This screening covers 13 point defects in crystals that contain palladium. For each crystal, the density of states near the Fermi level and change in volume per atom were computed at the r2SCAN level using the unnamed code.

```
crystal      crystal structure                      defect  DOS within 0.4 eV of the Fermi level (states/eV per atom)  change in volume (%)
LaPd2Sb2                P4/nmm                      25% Ge                                                        0.4                  -3.7
MnPd                 CsCl type  Cu-doped, cell of 32 atoms                                                        0.5                  -0.8
Pd                         fcc                    6.25% Re                                                        1.2                  -0.8
Pd2Si                    P-62m  Cu-doped, cell of 27 atoms                                                        0.2                  -0.7
CuAg2Pd3Sn2               Pmm2                    12.5% As                                                        0.4                  -0.6
NiCuPd4Sn2                Pmmm                    6.25% Pt                                                        0.4                   0.1
NiPdSi                   P-62m                    11.1% Pt                                                        0.2                   0.2
ThPd                      Pnma  Ag-doped, cell of 32 atoms                                                        0.8                   0.5
Ti2Pd                   I4/mmm  Ag-doped, cell of 27 atoms                                                        0.7                   0.8
V3Pd                     Pm-3n                    8.33% Mo                                                        1.2                   1.2
BaPdSiGe2                 I4mm  In-doped, cell of 25 atoms                                                        0.3                   1.7
LaPd2Ge2                I4/mmm  Ba-doped, cell of 25 atoms                                                        0.6                   1.8
CuPd                 CsCl type                    12.5% Pt                                                        0.8                   2.2
```

No clear trend links the change in volume per atom to the density of states near the Fermi level here. Averaged over the 3 crystals that contain silicon, the density of states near the Fermi level is 0.2 states/eV per atom. Averaged over the rest, it is 0.7 states/eV per atom.